For 13 crystals that contain silicon, the elastic constant C11 and heat capacity at 300 K were computed with PBEsol, using VASP. The results are given in the table.

```
crystal	structure	C11 (GPa)	isobaric heat capacity at 300 K (J/(K·mol of atoms))
MgSiS3	R-3	163.2	21.7
YCo2Si2	I4/mmm	269.2	22.2
SiO2	P3_221	75.0	15.2
LiPd2Si	Heusler	184.9	22.8
TaBeSi	P6_3/mmc	357.0	19.8
LaNi2Si2	I4/mmm	228.9	23.6
OsSi	P2_13	275.4	21.6
Cr3Si	Pm-3n	522.4	21.6
Si5Ge3	P-4m2	170.9	21.2
Mo3Si	Pm-3n	503.8	22.9
ScCo2Si2	I4/mmm	270.0	21.7
Cu2HgSiTe4	I-42m	75.9	23.9
Si2GeSn	P-4m2	134.8	22.1
```

The elastic constant C11 and the heat capacity at 300 K do not appear to be related in any clear way for these crystals. The heat capacity at 300 K ranges from 15.2 J/(K·mol of atoms) for SiO2 to 23.9 J/(K·mol of atoms) for Cu2HgSiTe4.